## Results for crystals that contain antimony: mean nearest-neighbour distance, density and formation energy

This table collects calculated mean nearest-neighbour distance, density and formation energy for 17 crystals that contain antimony, obtained with r2SCAN in VASP 6.6.1. Mean atomic masses are taken from the formulas, while all other values are calculated.

| crystal | mean nearest-neighbour distance (Å) | density (g/cm³) | mean atomic mass (u) | formation energy (eV/atom) |
|---|---|---|---|---|
| Al5GaSbAs3P2 (Cm) | 2.4261 | 3.7 | 51.09 | -0.53 |
| Al3Ga6InSb2P12 (C2) | 2.3813 | 3.9 | 51.22 | -0.31 |
| MgSiSbAs (I2_12_12_1) | 2.5018 | 3.9 | 62.27 | -0.24 |
| Ga4SbAsP2 (I-42m) | 2.4308 | 4.9 | 67.19 | -0.39 |
| Al5GaSb4As2 (Pm) | 2.5362 | 4.3 | 70.13 | -0.35 |
| Ba2BiSbO6 (C2/m) | 2.1797 | 7.4 | 70.14 | -2.29 |
| NaSb (P2_1/c) | 3.0462 | 4.0 | 72.38 | -0.46 |
| AlIn3Sb2P2 (R3m) | 2.6195 | 4.9 | 84.61 | -0.24 |
| GaAlSb2 (Pmn2_1) | 2.6619 | 4.8 | 85.06 | -0.24 |
| Ga5Sb3As2 (R3m) | 2.5345 | 5.4 | 86.37 | -0.28 |
| GaIn4Sb3P2 (Cm) | 2.5968 | 5.3 | 95.62 | -0.24 |
| AlGaIn3Sb5 (R3m) | 2.7335 | 5.3 | 105.00 | -0.22 |
| TaGe2Sb (R3m) | 2.6458 | 9.0 | 111.99 | 0.25 |
| Ba2AuSbSe4 (Pmmm) | 2.9658 | 6.0 | 113.66 | -1.05 |
| SnSb (zinc blende) | 2.9591 | 5.0 | 120.23 | 0.24 |
| GaHgSbTe (R3m) | 2.6848 | 6.8 | 129.92 | -0.21 |
| BiSb7 (R3m) | 2.9326 | 6.8 | 132.66 | 0.00 |

Where the mean atomic mass is higher, the mean nearest-neighbour distance is usually larger too. Against this tendency, TaGe2Sb combines a higher mean atomic mass than NaSb (111.99 u against 72.38 u) with a mean nearest-neighbour distance that is smaller (2.6458 Å against 3.0462 Å). Of all entries, NaSb has the largest mean nearest-neighbour distance, 3.0462 Å, and Ba2BiSbO6 the smallest, 2.1797 Å.